# Electron affinity, mean nearest-neighbour distance and minimum direct gap of films with (010) faces

The table lists the electron affinity, mean nearest-neighbour distance and minimum direct gap of 14 films with (010) faces, calculated with PBEsol in the unnamed plane-wave code.

```
crystal             crystal structure    film  electron affinity (eV)  mean nearest-neighbour distance (Å)  minimum direct gap (eV)
Ga2In2Te5S(010)                    Cm   8.3 Å                    4.11                                 2.55                     1.27
SrCaCd4Sb4(010)                  C2/m   9.4 Å                    3.35                                 2.90                     0.71
Sc2GeTe3Se(010)                  Imm2   8.7 Å                    4.23                                 2.69                     0.67
K4HfCS6(010)                     Imm2   5.7 Å                    2.16                                 2.36                     1.96
Al3InAs4(010)                      Cm   4.1 Å                    3.72                                 2.43                     1.99
NaLi2Sc3N3Cl3(010)                 Cm   5.0 Å                    2.79                                 2.07                     2.12
Mg6Se5S(010)                     C2/m   5.7 Å                    4.41                                 2.62                     0.22
HfSiO4(010)                      Cmmm   6.5 Å                    5.31                                 1.83                     2.03
Al2GaBSb2As2(010)                  Cm   8.0 Å                    4.34                                 2.31                     0.92
MgZnCdO3(010)                      Cm   5.0 Å                    4.05                                 1.93                     1.67
Ge3SnTe2Se2(010)                   Cm   4.1 Å                    3.95                                 2.64                     0.81
Lu2Se3(010)                      Immm   8.3 Å                    4.04                                 2.71                     1.42
Ga5InP6(010)                       Cm  11.7 Å                    4.37                                 2.35                     1.59
Ga5SbAs4(010)                      Cm   8.1 Å                    4.03                                 2.46                     1.03
```

The minimum direct gap and the mean nearest-neighbour distance tend to move in opposite directions: a larger minimum direct gap usually comes with a smaller mean nearest-neighbour distance. Al3InAs4(010) runs against this tendency: its minimum direct gap is larger than that of Al2GaBSb2As2(010) (1.99 eV against 0.92 eV), yet its mean nearest-neighbour distance is larger (2.43 Å against 2.31 Å). Of all entries, SrCaCd4Sb4(010) has the largest mean nearest-neighbour distance, at 2.90 Å, and HfSiO4(010) the smallest mean nearest-neighbour distance, at 1.83 Å.